Mean nearest-neighbour distance and surface energy of films with (010) faces

The 11 films with (010) faces in this table are compared by mean nearest-neighbour distance and surface energy. The calculations used MACE-MPA-0 and were run in MACE.

```
crystal        crystal structure    film  mean nearest-neighbour distance (Å)  surface energy (J/m²)
Sr3P4(010)                  Fdd2   4.3 Å                                2.580                    0.6
V3Ga(010)                   Cmmm   6.2 Å                                2.567                    1.8
BaPSe3(010)               P2_1/c   4.1 Å                                2.438                    0.3
PtIrSi2(010)              P2_1/m   7.1 Å                                2.375                    1.8
AlNi2As(010)              Pmc2_1  16.7 Å                                2.358                    0.9
NiPdSi2(010)              Pmc2_1  11.7 Å                                2.352                    1.7
VMnBe(010)                  Ama2   7.7 Å                                2.307                    2.6
CoNiSiGe(010)             Pmc2_1  11.8 Å                                2.284                    2.0
HfTiN(010)                  Cmmm   7.5 Å                                2.118                    2.3
MgWO4(010)                  P2/c  17.3 Å                                1.909                    0.6
SiC(010)                      Cm   5.6 Å                                1.644                    0.8
```

In this set of crystals, surface energy and mean nearest-neighbour distance appear to be unrelated. No crystal in the table exceeds the mean nearest-neighbour distance of Sr3P4(010), which is 2.580 Å, and none falls below that of SiC(010), which is 1.644 Å.